### Worked example: density and mean nearest-neighbour distance of crystals that contain silver

The following table contains calculated values of density and mean nearest-neighbour distance for 16 crystals that contain silver. The calculations were carried out in VASP 6.6.1 with r2SCAN. The column of mean atomic mass was not produced by the calculations. It is simply worked out from the formula.

| crystal | structure | mean atomic mass (u) | density (g/cm³) | mean nearest-neighbour distance (Å) |
|---|---|---|---|---|
| LiAg2Sn | P4/mmm | 85 | 7.81 | 2.94 |
| Cd4Ag5 | I4/mmm | 110 | 9.74 | 2.91 |
| InAg2Au | P3m1 | 132 | 11.66 | 2.91 |
| Ag2Au2SnSb | Pmm2 | 142 | 10.34 | 2.79 |
| Ag2SnBr4Cl2 | I4/mmm | 81 | 4.93 | 2.71 |
| Ba2Ag2CS | P-6m2 | 89 | 6.19 | 2.71 |
| NiAg2Sn | P3m1 | 98 | 9.31 | 2.66 |
| CuAg | Pmma | 86 | 9.84 | 2.66 |
| Al6Cu2Ag | P2/m | 44 | 4.29 | 2.53 |
| Cd2Cu2Ag2GeSnSe8 | C2 | 87 | 5.67 | 2.48 |
| CdAg2SnS4 | I-42m | 72 | 4.86 | 2.47 |
| Sc2CuAgS4 | I-4 | 49 | 3.61 | 2.38 |
| CaAg2SiS4 | I222 | 52 | 4.03 | 2.32 |
| Ba2Cu3AgO4 | C2/m | 64 | 6.22 | 2.00 |
| AgNbO3 | R-3 | 50 | 6.12 | 2.00 |
| Ta8Ag2O21 | C2/m | 64 | 9.44 | 1.98 |

It can be seen that mean nearest-neighbour distance and mean atomic mass mostly rise together: the crystals with a larger mean nearest-neighbour distance usually have a higher mean atomic mass. The trend does not hold everywhere. Compared with Ba2Cu3AgO4, Al6Cu2Ag has a larger mean nearest-neighbour distance (2.53 Å against 2.00 Å), but its mean atomic mass is lower (44 u against 64 u). LiAg2Sn and InAg2Au have nearly the same mean nearest-neighbour distance, 2.94 Å and 2.91 Å, but clearly different values of mean atomic mass: 85 u for LiAg2Sn and 132 u for InAg2Au.